### Table of band gap and formation energy for crystals of space group Imm2 that contain oxygen

This table contains calculated values of band gap and formation energy for 8 crystals of space group Imm2 that contain oxygen. The calculations used PBEsol and were carried out in GPAW. The column for mean atomic mass is derived from the composition alone.

| crystal | band gap (eV) | formation energy (eV/atom) | mean atomic mass (u) |
|---|---|---|---|
| CdCu2SnO4 | 0.000 | −0.6898 | 52.78 |
| Na3PN2O6 | 2.333 | −1.1923 | 18.66 |
| Ti2SO | 0.000 | −1.8791 | 35.95 |
| TiNbIr2O8 | 0.000 | −1.8916 | 54.43 |
| HfAl2Cu2SnO8 | 0.000 | −2.0143 | 43.30 |
| BaZrAl2O6 | 3.242 | −3.0040 | 37.85 |
| SrZrAl2O6 | 3.451 | −3.1197 | 32.88 |
| CaZrAl2O6 | 3.594 | −3.1644 | 28.13 |

The largest value of formation energy is found for CdCu2SnO4, the smallest for CaZrAl2O6. The two values are −0.6898 eV/atom and −3.1644 eV/atom. Formation energy and band gap tend to move in opposite directions in this table. Compare Na3PN2O6 (formation energy −1.1923 eV/atom, band gap 2.333 eV) with HfAl2Cu2SnO8 (formation energy −2.0143 eV/atom, band gap 0.000 eV). Here the crystal with the higher formation energy has the larger band gap.

The band gaps obtained with PBEsol are, as a rule, smaller than measured band gaps. Whether each of these crystals can actually be made is not determined by such calculations. Some are known only on paper.